This table holds the minimum direct gap and effective electron mass that I calculated for 10 crystals that contain barium. The calculations were done with mBJ in VASP 6.6.1. Before these calculations, I had relaxed the crystal structures with r2SCAN.

| crystal | minimum direct gap (eV) | electron mass (mₑ) |
|---|---|---|
| BaHf2PbO6 (Pmm2) | 4.8 | 0.848 |
| BaHf2SnO6 (P4/mmm) | 3.9 | 0.783 |
| BaSnF6 (R-3) | 7.8 | 0.953 |
| BaSc2HfO6 (P4/mmm) | 2.8 | 0.780 |
| BaMgZrHfO6 (I-4) | 5.1 | 1.290 |
| BaSn2PbO6 (Amm2) | 3.4 | 0.305 |
| Ba4Hf5PbO15 (P4/mmm) | 4.6 | 0.957 |
| Ba2Cl2O (Cmmm) | 4.2 | 0.716 |
| BaHf2SnO6 (Pmm2) | 4.0 | 0.894 |
| Ba4Zr5PbO15 (P4/mmm) | 4.4 | 0.652 |

On the whole, a larger minimum direct gap goes with a larger effective electron mass in this table. Ba4Zr5PbO15 and BaHf2SnO6 (P4/mmm) are an exception. Ba4Zr5PbO15 has the larger minimum direct gap (4.4 eV against 3.9 eV). Yet its effective electron mass is smaller, at 0.652 mₑ against 0.783 mₑ. I find the largest minimum direct gap for BaSnF6 (7.8 eV) and the smallest for BaSc2HfO6 (2.8 eV).